For 8 crystals that contain carbon, mean nearest-neighbour distance, minimum optical phonon frequency and density were computed using PBEsol in the unnamed plane-wave code, and the results are collected below.

```
crystal,structure,mean nearest-neighbour distance (Å),min. optical phonon at Γ (cm⁻¹),density (g/cm³)
Nb2GeC,P6_3/mmc,2.3209,101.9,8.0
Ta3MoC4,Pmmm,2.1986,74.5,13.3
Ir2CS,P6_3/mmc,2.2557,-269.3,14.1
TiNbCN,P4mm,2.1531,142.7,6.8
Si5GeC4,P3m1,1.9342,33.6,3.5
YbC6,P6_3/mmc,1.6087,60.7,5.8
Nb4V2C3,P-3m1,2.1134,19.7,7.4
TiCrC2,R-3m,2.0571,177.7,5.8
```

The density ranges from 3.5 g/cm³ for Si5GeC4 to 14.1 g/cm³ for Ir2CS. Broadly, where the density is higher, the mean nearest-neighbour distance is larger too. Not every pair fits. Ta3MoC4 has 13.3 g/cm³ for the density and Nb2GeC has 8.0 g/cm³, but the mean nearest-neighbour distance of Ta3MoC4 (2.1986 Å) is smaller than that of Nb2GeC (2.3209 Å). Phonon table: frequencies listed as negative are imaginary. An imaginary frequency shows that this form of the structure is not stable.